Results for crystals of space group C2/m that contain carbon: mean nearest-neighbour distance and formation energy

For this report I calculated the mean nearest-neighbour distance and formation energy of 10 crystals of space group C2/m that contain carbon with r2SCAN, using VASP 6.6.1, and the results are collected in the table. Unlike the other columns, the mean atomic mass comes from the formula and not from the calculations.

```
crystal,mean nearest-neighbour distance (Å),formation energy (eV/atom),mean atomic mass (u)
Cd2HgC3N6,1.522,0.105,45.46
ZrAlW2C4,2.164,-0.209,66.74
TiTa2W2C5,2.149,-0.474,83.75
Ta6C5,2.156,-0.747,104.16
ZrTa3C4,2.237,-0.824,85.26
Sc2C3N6,1.398,-0.864,19.09
Hf6Al2CN,2.374,-0.906,115.09
ZrTaC2,2.248,-0.922,74.05
Hf2TaNbC4,2.257,-0.983,84.86
LaCO,2.018,-2.213,55.64
```

At the top of the range for mean nearest-neighbour distance is Hf6Al2CN with 2.374 Å, and at the bottom is Sc2C3N6 with 1.398 Å. As far as I can see, the mean atomic mass tends to be higher where the mean nearest-neighbour distance is larger, with some exceptions. For ZrTaC2 and Ta6C5, the relation is reversed. The mean nearest-neighbour distance of ZrTaC2 is larger (2.248 Å against 2.156 Å), but its mean atomic mass is lower (74.05 u against 104.16 u).